### Calculated lattice parameter a and heat capacity at 300 K of crystals of space group I4_1/a

The table lists the lattice parameter a and heat capacity at 300 K of 11 crystals of space group I4_1/a, calculated with PBEsol in VASP.

```
crystal   a (Å)  isobaric heat capacity at 300 K (J/(K·mol of atoms))
SnSiO4   4.6840                                                  17.0
ZrGeO4   4.8685                                                  18.2
ZrHfO4   5.0483                                                  19.3
BiVO4    5.1116                                                  19.7
LaAsO4   5.1835                                                  19.1
CaMoO4   5.2104                                                  19.2
CaWO4    5.2340                                                  19.1
MoPbO4   5.4291                                                  20.1
KTcO4    5.6541                                                  20.3
RbTcO4   5.8209                                                  20.4
CaMoS4   6.1098                                                  22.8
```

The data show a general trend of heat capacity at 300 K rising with lattice parameter a. For CaWO4 and BiVO4 the trend does not hold: CaWO4 has the larger lattice parameter a (5.2340 Å, 5.1116 Å for BiVO4), and its heat capacity at 300 K of 19.1 J/(K·mol of atoms) is lower than the 19.7 J/(K·mol of atoms) of BiVO4. LaAsO4 and ZrHfO4 also depart from the trend. LaAsO4 has the larger lattice parameter a (5.1835 Å against 5.0483 Å), but its heat capacity at 300 K is lower than that of ZrHfO4 (19.1 J/(K·mol of atoms) against 19.3 J/(K·mol of atoms)). The heat capacity at 300 K ranges from 17.0 J/(K·mol of atoms) for SnSiO4 to 22.8 J/(K·mol of atoms) for CaMoS4.